The distance to the site's neighbours and density of states near the Fermi level of point defects in crystals that contain palladium

This table holds calculated values, not measured ones: the distance to the site's neighbours and density of states near the Fermi level of 7 point defects in crystals that contain palladium, obtained with LDA in GPAW 26.7.0.

| crystal | crystal structure | defect | mean distance to neighbours (Å) | DOS within 0.4 eV of the Fermi level (states/eV per atom) |
|---|---|---|---|---|
| PdSe2 | Pa-3 | 12.5% Cu | 2.512 | 0.555 |
| Ni2Pd4Ge3 | Amm2 | 25% Li | 2.520 | 0.211 |
| LiAl2Pd | Heusler | Mn-doped, cell of 32 atoms | 2.522 | 0.275 |
| SrPd2Ge2 | I4/mmm | 25% As | 2.531 | 0.524 |
| PdTeSe | P3m1 | Cl-doped, cell of 27 atoms | 2.591 | 0.423 |
| AgAuPd4Sn4 | Pm | 12.5% Sb | 2.869 | 0.310 |
| Ti3PdSi4 | Pm | 25% Bi | 2.874 | 0.544 |

I find the highest density of states near the Fermi level for PdSe2 with 12.5% Cu, 0.555 states/eV per atom, and the lowest for Ni2Pd4Ge3 with 25% Li, 0.211 states/eV per atom. Knowing the density of states near the Fermi level of a crystal in this table tells me little about its distance to the site's neighbours.